### Computed density of states near the Fermi level, substitution energy and change in volume per atom for selected sulfur-doped crystals

In the table, 15 sulfur-doped crystals appear with their density of states near the Fermi level, substitution energy and change in volume per atom. Each value was calculated with PBE in the unnamed plane-wave code.

```
crystal     crystal structure                                                               defect  DOS within 0.4 eV of the Fermi level (states/eV per atom)  substitution energy (eV)  change in volume (%)
Sr2MgReO6               Fm-3m                                            S-doped, cell of 40 atoms                                                      0.302                     3.778                   3.9
Zr8CN7                   C2/m                                            S-doped, cell of 32 atoms                                                      0.311                     1.897                   2.9
Hf2Ti4C3N3                 C2                                            S-doped, cell of 36 atoms                                                      0.321                     1.861                   2.9
WMoN2                    P3m1                                            S-doped, cell of 32 atoms                                                      0.436                     1.992                   2.8
ZrNbN2                  P-6m2                                            S-doped, cell of 36 atoms                                                      0.395                     2.512                   2.7
Ca2InN                   Cmcm                                            S-doped, cell of 32 atoms                                                      0.257                    -2.196                   2.5
Sc5PN4                   R-3m                                            S-doped, cell of 40 atoms                                                      0.176                     1.025                   2.4
Hf3NbC4                  R-3m                                            S-doped, cell of 32 atoms                                                      0.226                    -0.207                   2.4
NbMo3C2N2                P3m1  S-doped, +1.2% biaxial strain in the (0001) plane, cell of 32 atoms                                                      0.307                     1.453                   1.3
TaWMoP3                  P3m1                                            S-doped, cell of 24 atoms                                                      0.444                     0.628                  -0.1
Al2PN                    C222   S-doped, +0.8% biaxial strain in the (110) plane, cell of 32 atoms                                                      0.061                    -1.226                  -0.4
SrCu4As2                 R-3m                                            S-doped, cell of 28 atoms                                                      0.234                    -0.179                  -0.6
Cu3SbSe4                I-42m                                            S-doped, cell of 32 atoms                                                      0.443                    -0.085                  -1.0
AlWMo2N4                   Cm                                            S-doped, cell of 24 atoms                                                      0.380                    -1.154                  -1.0
Sc8P3I3                  C2/m                                            S-doped, cell of 28 atoms                                                      0.724                    -3.472                  -3.3
```

- As a rule, though not without exceptions, the crystals with the higher substitution energy were also those with the larger change in volume per atom.
- Comparing S-doped Cu3SbSe4 with S-doped Ca2InN gave a counterexample. The substitution energy of S-doped Cu3SbSe4, -0.085 eV, was higher than that of S-doped Ca2InN, -2.196 eV, whereas its change in volume per atom, -1.0 %, was smaller than the 2.5 % found for S-doped Ca2InN.
- We split the table into the 4 crystals that contain phosphorus and the others. The mean change in volume per atom was -0.3 % for the first group and 1.7 % for the second.

The defects carried no charge. Their energies assumed that atoms were exchanged with the pure elements.